The formation energy and volume per atom of crystals of space group P3m1 that contain carbon

The following table gives calculated values for 8 crystals of space group P3m1 that contain carbon: the formation energy and volume per atom, obtained with PBE in GPAW. The mean atomic mass is not a result of the calculations. It follows directly from the chemical formula.

```
crystal	mean atomic mass (u)	formation energy (eV/atom)	volume per atom (Å³)
NbSi2Ge2C	51.1	0.257	15.9
Ti3Nb3Al2C4	43.7	-0.747	13.0
HfTa3As2C2	111.9	-0.315	14.9
Si5Ge3SnC3	42.8	0.400	16.8
Ta2V3CN4	58.3	-0.889	9.8
Si3Ge3Sn2C2	56.4	0.451	19.7
Ti2NbAlC2	39.9	-0.774	13.0
Si7SnC8	25.7	-0.043	11.2
```

Of the crystals in the table, Si3Ge3Sn2C2 has the largest volume per atom (19.7 Å³) and Ta2V3CN4 has the smallest volume per atom (9.8 Å³). There is a general trend in the table. When the volume per atom is larger, the formation energy is in most cases higher as well. An exception can be seen in Ti3Nb3Al2C4 and Si7SnC8. With a volume per atom of 13.0 Å³ against 11.2 Å³, Ti3Nb3Al2C4 has the larger volume per atom, and still its formation energy is lower: −0.747 eV/atom against −0.043 eV/atom for Si7SnC8.